Computed minimum direct gap and volume per atom of selected crystals of three elements

Using PBEsol as implemented in GPAW 26.7.0, the minimum direct gap and volume per atom of 17 crystals of three elements were calculated. The results are shown below. The mean atomic mass is not a result of the calculations but follows directly from the formula.

```json
[
  {"crystal": "RbBiF4 (R-3m)", "mean atomic mass (u)": 62, "minimum direct gap (eV)": 4.601, "volume per atom (Å³)": 18.127},
  {"crystal": "SrHfO3 (I4/mcm)", "mean atomic mass (u)": 63, "minimum direct gap (eV)": 4.117, "volume per atom (Å³)": 13.587},
  {"crystal": "Al2Si2O7 (Fd-3m)", "mean atomic mass (u)": 20, "minimum direct gap (eV)": 4.098, "volume per atom (Å³)": 8.413},
  {"crystal": "YVO4 (I4_1/amd)", "mean atomic mass (u)": 34, "minimum direct gap (eV)": 2.881, "volume per atom (Å³)": 13.089},
  {"crystal": "VInO4 (I4_1/amd)", "mean atomic mass (u)": 38, "minimum direct gap (eV)": 2.535, "volume per atom (Å³)": 12.184},
  {"crystal": "ZnGe2O3 (C2/m)", "mean atomic mass (u)": 43, "minimum direct gap (eV)": 2.095, "volume per atom (Å³)": 13.603},
  {"crystal": "Hf2SN2 (P6_3/mmc)", "mean atomic mass (u)": 83, "minimum direct gap (eV)": 1.894, "volume per atom (Å³)": 13.980},
  {"crystal": "K2PtF4 (P4/mmm)", "mean atomic mass (u)": 50, "minimum direct gap (eV)": 1.822, "volume per atom (Å³)": 18.085},
  {"crystal": "VInO4 (P2/c)", "mean atomic mass (u)": 38, "minimum direct gap (eV)": 1.592, "volume per atom (Å³)": 10.970},
  {"crystal": "HfGe3O8 (Immm)", "mean atomic mass (u)": 44, "minimum direct gap (eV)": 1.486, "volume per atom (Å³)": 10.319},
  {"crystal": "BaSnS2 (R-3m)", "mean atomic mass (u)": 80, "minimum direct gap (eV)": 1.250, "volume per atom (Å³)": 28.017},
  {"crystal": "KInTe2 (I4/mcm)", "mean atomic mass (u)": 102, "minimum direct gap (eV)": 1.161, "volume per atom (Å³)": 33.024},
  {"crystal": "Sr4Sb2O (I4/mmm)", "mean atomic mass (u)": 87, "minimum direct gap (eV)": 1.036, "volume per atom (Å³)": 29.774},
  {"crystal": "Zr3HfS8 (Pm)", "mean atomic mass (u)": 59, "minimum direct gap (eV)": 1.010, "volume per atom (Å³)": 19.625},
  {"crystal": "ZrSn3S8 (R-3m)", "mean atomic mass (u)": 59, "minimum direct gap (eV)": 0.651, "volume per atom (Å³)": 23.043},
  {"crystal": "Al2In3As5 (Imm2)", "mean atomic mass (u)": 77, "minimum direct gap (eV)": 0.365, "volume per atom (Å³)": 25.851},
  {"crystal": "CsAuBr3 (I4/mmm)", "mean atomic mass (u)": 114, "minimum direct gap (eV)": 0.290, "volume per atom (Å³)": 33.033}
]
```

The volume per atom ranges from 8.413 Å³ for Al2Si2O7 to 33.033 Å³ for CsAuBr3. The volume per atom and the mean atomic mass tend to rise together: a larger volume per atom usually comes with a higher mean atomic mass.

Not every pair follows the pattern. For ZrSn3S8 and Hf2SN2, the volumes per atom are 23.043 Å³ and 13.980 Å³, so ZrSn3S8 has the larger volume per atom, yet the mean atomic masses are 59 u and 83 u, and the mean atomic mass of ZrSn3S8 is the lower one. The 8 crystals that contain oxygen have a mean volume per atom of 13.992 Å³, and the others one of 23.643 Å³.